Crystals of space group P4/mmm: calculated density of states near the Fermi level and lattice parameter a

The table below lists the density of states near the Fermi level and lattice parameter a of 8 crystals of space group P4/mmm, all calculated with HSEsol+SOC in the unnamed code.

```
crystal   DOS within 0.2 eV of the Fermi level (states/eV per atom)  a (Å)
Ta5Mo3                                                         0.71   3.20
Nb5Mo3                                                         0.62   3.19
W5Mo3                                                          0.35   3.13
Al2CuPt3                                                       0.23   3.12
V5Mo3                                                          0.83   3.00
Al2CuRh3                                                       0.31   2.94
Al2CuRu3                                                       0.78   2.93
Al2Ni3Cu                                                       0.30   2.90
```

Across the table, the density of states near the Fermi level ranges from 0.23 states/eV per atom for Al2CuPt3 to 0.83 states/eV per atom for V5Mo3. Sorting the crystals by lattice parameter a gives no clear ordering of the density of states near the Fermi level. For the 4 crystals that contain molybdenum, the mean density of states near the Fermi level comes to 0.63 states/eV per atom, and for the rest it comes to 0.41 states/eV per atom.